### Volume per atom, band gap and density across a set of crystals that contain hydrogen

The table below lists the calculated volume per atom, band gap and density of 13 crystals that contain hydrogen, obtained with PBE in CP2K. The mean atomic mass in the table requires no calculation, since it follows from the formula. Band gaps calculated with PBE are usually smaller than measured ones. Whether each of these crystals can be made is not something calculations like these reveal. Some of them exist only on paper.

| crystal | mean atomic mass (u) | volume per atom (Å³) | band gap (eV) | density (g/cm³) |
|---|---|---|---|---|
| NaLi2H3 (P-3m1) | 6.6 | 10.027 | 3.847 | 1.10 |
| NaLiH2 (P4/mmm) | 8.0 | 11.508 | 3.817 | 1.15 |
| AlH2F (P4/mmm) | 12.0 | 10.615 | 2.056 | 1.88 |
| Li2HClO (Pnma) | 13.3 | 15.329 | 5.137 | 1.44 |
| ScH2 (fluorite) | 15.7 | 8.998 | 0.000 | 2.89 |
| NiH4Cl2O2 (C2/m) | 18.4 | 12.585 | 1.433 | 2.43 |
| ScZrH4 (R-3m) | 23.4 | 9.058 | 0.000 | 4.28 |
| TiCdH3F3 (Pmmm) | 27.5 | 15.829 | 0.000 | 2.89 |
| Ca2AsH (P4/mmm) | 39.0 | 22.383 | 0.000 | 2.89 |
| RbH (rock salt) | 43.2 | 26.160 | 2.595 | 2.74 |
| ZrV2SnH2 (Pmm2) | 52.3 | 12.677 | 0.000 | 6.85 |
| BaHF (half-Heusler) | 52.4 | 20.777 | 3.827 | 4.19 |
| Sr2SbH (P4/mmm) | 74.5 | 30.756 | 0.000 | 4.02 |

Among these crystals, Sr2SbH has the largest volume per atom at 30.756 Å³, while ScH2 has the smallest at 8.998 Å³. There is a general trend for the mean atomic mass to be higher where the volume per atom is larger. Not every crystal follows this pattern. Compare NaLiH2 and ScH2, whose volume per atom values are 11.508 Å³ and 8.998 Å³, respectively. Although the volume per atom of NaLiH2 is larger, its mean atomic mass (8.0 u) is lower than that of ScH2 (15.7 u). A similar case is Li2HClO compared with ScZrH4. Although the volume per atom of Li2HClO is larger (15.329 Å³ versus 9.058 Å³), its mean atomic mass is lower, at 13.3 u compared with 23.4 u. Although NiH4Cl2O2 and ZrV2SnH2 are almost identical in volume per atom (12.585 Å³ versus 12.677 Å³), they differ noticeably in mean atomic mass (18.4 u versus 52.3 u).